**Crystals that contain oxygen: calculated degree of spin polarisation near the Fermi level, density of states near the Fermi level and maximum atomic spin moment**

For 7 crystals that contain oxygen, the degree of spin polarisation near the Fermi level, density of states near the Fermi level and maximum atomic spin moment were calculated with PW91 using GPAW and are given below. All calculations start from structures relaxed with PBEsol. Mean atomic masses are obtained from the chemical formula, not from the calculations.

| crystal | structure | mean atomic mass (u) | degree of spin polarisation (%) | DOS within 0.2 eV of the Fermi level (states/eV per atom) | max. spin moment of an atom (μB) |
|---|---|---|---|---|---|
| TiAl2BiO6 | R32 | 40.68 | 100 | 0.3 | 0.8 |
| ZrRuPb2O6 | P4/mmm | 70.27 | 15 | 0.4 | 1.0 |
| SrCaNbFeO6 | F-43m | 37.24 | 100 | 0.4 | 0.9 |
| BaSrRu2O6 | Imm2 | 52.31 | 23 | 0.4 | 1.2 |
| SrZrFe2O6 | R32 | 38.65 | 75 | 0.4 | 2.6 |
| TiFe3O6 | R3 | 31.14 | 91 | 0.5 | 3.7 |
| VAlSe2O2 | Cmmm | 44.64 | 67 | 0.6 | 1.5 |

Crystals with a larger maximum atomic spin moment mostly have a higher density of states near the Fermi level as well. SrZrFe2O6 and VAlSe2O2 run against this tendency. The maximum atomic spin moment is 2.6 μB for SrZrFe2O6 and 1.5 μB for VAlSe2O2, but the density of states near the Fermi level of SrZrFe2O6, 0.4 states/eV per atom, is lower than that of VAlSe2O2, 0.6 states/eV per atom. The largest maximum atomic spin moment belongs to TiFe3O6 (3.7 μB). The smallest belongs to TiAl2BiO6 (0.8 μB).